Comparison of density and mean nearest-neighbour distance across crystals that contain nickel

This table collects the density and mean nearest-neighbour distance of 8 crystals that contain nickel. The values come from PBEsol calculations carried out in Quantum ESPRESSO. Mean atomic masses are taken from the formulas, not from the calculations.

| crystal | density (g/cm³) | mean atomic mass (u) | mean nearest-neighbour distance (Å) |
|---|---|---|---|
| K4NiPt (R-3m) | 3.2 | 68.4 | 3.2143 |
| HfTiNi2O6 (R3) | 7.0 | 44.0 | 1.9623 |
| Al4CoNi3 (Pmmm) | 6.1 | 42.9 | 2.4609 |
| InNi3 (Pmmm) | 9.6 | 72.7 | 2.4792 |
| Al6NiRh2Ru3 (Cmmm) | 7.8 | 60.8 | 2.5466 |
| NiPt2 (fluorite) | 16.3 | 149.6 | 2.4575 |
| Ti2TaNi3Ge3 (Amm2) | 9.1 | 74.5 | 2.4440 |
| YCo4Ni (Cmmm) | 8.1 | 63.9 | 2.4462 |

The density ranges from 3.2 g/cm³ for K4NiPt to 16.3 g/cm³ for NiPt2. A higher mean atomic mass generally goes with a higher density. K4NiPt and HfTiNi2O6 depart from this. K4NiPt has the higher mean atomic mass (68.4 u against 44.0 u), yet its density is lower (3.2 g/cm³ against 7.0 g/cm³). Density is the mean atomic mass over the volume per atom. The atoms of K4NiPt are heavier, but its volume per atom, 35.1 Å³, exceeds that of HfTiNi2O6, 10.4 Å³, by enough to make K4NiPt the less dense crystal.